Crystals of space group P3m1 that contain oxygen: band gap and maximum atomic spin moment

The table lists the band gap and maximum atomic spin moment of 10 crystals of space group P3m1 that contain oxygen. All values were calculated with r2SCAN in VASP 6.6.1. These calculations start from structures relaxed with PBEsol.

```
crystal	band gap (eV)	max. spin moment of an atom (μB)
GdLuO3	4.50	6.746
GdYO3	4.43	6.749
LaGdO3	4.25	6.754
GdScO3	3.95	6.742
LaFe3O6	0.42	4.145
MgCuO2	0.00	0.601
ZrHfVO6	0.00	1.118
Co2TeO	0.00	2.395
FeCoO2	0.00	3.802
Ce2YScO6	0.00	0.954
```

No crystal in the table has a maximum atomic spin moment above that of LaGdO3, which is 6.754 μB. No crystal has one below that of MgCuO2, which is 0.601 μB. Crystals with a larger maximum atomic spin moment mostly have a larger band gap as well. Compare LaGdO3 with GdLuO3. LaGdO3 has a maximum atomic spin moment of 6.754 μB, GdLuO3 one of 6.746 μB. Still, LaGdO3 has a smaller band gap, with 4.25 eV against 4.50 eV. Group the crystals by whether they contain gadolinium. There are 4 that do, with a mean maximum atomic spin moment of 6.748 μB. The others have a mean maximum atomic spin moment of 2.169 μB.